Calculated minimum optical phonon frequency, density and maximum zone-centre phonon frequency without LO shift for crystals that contain indium

Calculations with PET-OMAD-S in UPET supplied the minimum optical phonon frequency, density and maximum zone-centre phonon frequency without LO shift for the 13 crystals that contain indium listed here. No calculation was needed for the mean atomic mass, which is fixed by the composition of each crystal.

```
crystal             min. optical phonon at Γ (cm⁻¹)  mean atomic mass (u)  density (g/cm³)  max. phonon at Γ, no LO shift (cm⁻¹)
Al2In3SbAs4 (Cm)                                 45                 81.99            5.005                                338.36
Lu2In3Sn3 (Pmm2)                                 46                131.32            9.073                                137.13
InWO2 (R-3m)                                    -42                 82.66           10.206                                572.86
In2AuSb2 (P-1)                                   32                134.03            9.043                                141.07
Sc4InBN6 (Cm)                                  -386                 32.46            4.808                               1144.72
ScInN2 (R3m)                                    102                 46.95            5.261                                584.43
Al2InSbP2 (Cm)                                   63                 58.75            3.976                                428.97
In4As2PN (Cm)                                    34                 81.76            5.676                                451.34
InAgPBr (P2/m)                                   16                 83.39            6.384                                263.78
InAg (P-3m1)                                     34                111.34            9.046                                158.71
InCu3O2 (R-3m)                                   77                 56.24            6.110                                598.36
TaInSe2S2 (P2_1/c)                               41                 86.31            6.779                                341.05
AlIn4N5 (R3m)                                    53                 55.63            6.375                                736.98
```

- The maximum zone-centre phonon frequency without LO shift ranges from 137.13 cm⁻¹ for Lu2In3Sn3 to 1144.72 cm⁻¹ for Sc4InBN6.
- Where the mean atomic mass is higher, the maximum zone-centre phonon frequency without LO shift is generally lower.
- One departure from the rule concerns InWO2 and Al2InSbP2. Although InWO2 has the higher mean atomic mass (82.66 u, compared with 58.75 u), its maximum zone-centre phonon frequency without LO shift of 572.86 cm⁻¹ is higher than the 428.97 cm⁻¹ of Al2InSbP2.
- Those 4 crystals that contain nitrogen average 729.37 cm⁻¹ in maximum zone-centre phonon frequency without LO shift, while the remaining ones average 331.14 cm⁻¹.

Negative numbers in this table of phonon frequencies represent imaginary frequencies. Their appearance tells us that the structure is not stable as it stands.